**A survey of minimum direct gap and effective electron mass in crystals that contain indium**

For 10 crystals that contain indium we collect here the minimum direct gap and effective electron mass, obtained from calculations with rSCAN in VASP. Before these calculations, all structures were relaxed with r2SCAN.

| crystal | structure | minimum direct gap (eV) | electron mass (mₑ) |
|---|---|---|---|
| Ga2In2AsP3 | R3m | 0.62 | 0.08 |
| YScInN3 | Imm2 | 1.97 | 0.43 |
| ScAl2InO6 | R3 | 4.17 | 0.44 |
| La2ScInO6 | R3 | 4.95 | 0.93 |
| InCu7O4 | C2/m | 0.71 | 0.21 |
| Sc5InN6 | C2/m | 0.90 | 0.31 |
| Y2ScInO6 | R3 | 4.61 | 0.49 |
| In3AsP2 | I-4m2 | 0.65 | 0.05 |
| GaIn5N6 | R3 | 0.30 | 0.04 |
| ScGa2InO6 | R3 | 3.63 | 0.31 |

The effective electron mass is largest for La2ScInO6 (0.93 mₑ) and smallest for GaIn5N6 (0.04 mₑ). The minimum direct gap and the effective electron mass broadly go together: where the minimum direct gap is larger, the effective electron mass is usually larger as well. One exception is In3AsP2: its minimum direct gap of 0.65 eV is larger than that of Ga2In2AsP3 (0.62 eV), but its effective electron mass, 0.05 mₑ, is smaller than the 0.08 mₑ of Ga2In2AsP3. A word of caution is in order. Such calculations do not establish that all of these crystals can be made, and some exist only on paper.